### Data: minimum direct gap, ionisation energy and electron affinity of films that contain selenium

Below are minimum direct gap, ionisation energy and electron affinity for 16 films that contain selenium. The values were computed with PBEsol+D3(BJ), using GPAW. Structures: relaxed with r2SCAN prior to these calculations.

| crystal | crystal structure | film | minimum direct gap (eV) | ionisation energy (eV) | electron affinity (eV) |
|---|---|---|---|---|---|
| MgZnSe2(10-10) | R-3m | 7.7 Å | 0.5 | 5.116 | 4.63 |
| Ag4TeSe(010) | Pc | 8.7 Å | 0.6 | 4.897 | 4.32 |
| Cd2TeSe(100) | P4/nmm | 8.3 Å | 0.9 | 4.851 | 3.94 |
| Cd3Te2Se(010) | Imm2 | 13.5 Å | 1.1 | 5.355 | 4.28 |
| ZnHgTeSe(11-20) | P3m1 | 8.6 Å | 1.1 | 5.472 | 4.35 |
| ZnCdSeS(010) | Pmc2_1 | 21.1 Å | 1.2 | 5.638 | 4.48 |
| CdHgSeS(11-20) | P3m1 | 8.5 Å | 1.2 | 5.781 | 4.55 |
| Ga2SeS(110) | Pmn2_1 | 10.4 Å | 1.4 | 5.580 | 4.16 |
| CdSe(11-20) | wurtzite | 6.4 Å | 1.8 | 5.887 | 4.10 |
| LiInSe2(010) | Pna2_1 | 12.6 Å | 1.8 | 6.027 | 4.21 |
| ZnCdSe2(11-20) | P3m1 | 6.2 Å | 1.9 | 5.872 | 3.98 |
| ZnSe(10-10) | wurtzite | 7.0 Å | 1.9 | 5.768 | 3.87 |
| Zn2TeSe(11-20) | P3m1 | 6.3 Å | 2.1 | 5.686 | 3.58 |
| Zn3SeS2(11-20) | P3m1 | 5.8 Å | 2.3 | 5.909 | 3.65 |
| ZnBeCdSe3(11-20) | P3m1 | 4.0 Å | 2.5 | 6.053 | 3.55 |
| MgBeSe2(11-20) | P3m1 | 7.8 Å | 3.0 | 6.038 | 3.03 |

Minimum direct gap: maximum 3.0 eV (MgBeSe2(11-20)), minimum 0.5 eV (MgZnSe2(10-10)). In most cases, the higher the ionisation energy, the larger the minimum direct gap. Compare CdSe(11-20) and Zn2TeSe(11-20): ionisation energy 5.887 eV against 5.686 eV, minimum direct gap 1.8 eV against 2.1 eV. Here the higher ionisation energy comes with a minimum direct gap that is smaller. Although LiInSe2(010) and MgBeSe2(11-20) are nearly equal in ionisation energy, at 6.027 eV and 6.038 eV, their minimum direct gap differs clearly, at 1.8 eV and 3.0 eV. Crystals that contain tellurium (5 of them) average 1.2 eV in minimum direct gap. The remaining crystals average 1.8 eV.